Calculated values of Young's modulus and lattice parameter b for crystals of space group Pmm2 that contain tellurium

The table lists the Young's modulus and lattice parameter b of 6 crystals of space group Pmm2 that contain tellurium, calculated with MACE-MPA-0+D3(BJ) in MACE.

| crystal | Young's modulus (GPa) | b (Å) |
|---|---|---|
| W3MoTe8 | 67.0 | 13.9363 |
| BeCd2HgTe4 | 38.0 | 8.9303 |
| ZnCdHg2Te4 | 37.1 | 9.1236 |
| Cd4Hg4Te6SeS | 33.3 | 9.1111 |
| Cd8Te6SeS | 32.4 | 9.1054 |
| Hg8Te6SeS | 32.0 | 9.1382 |

Across the entries, the Young's modulus and the lattice parameter b varied without a clear pattern between them.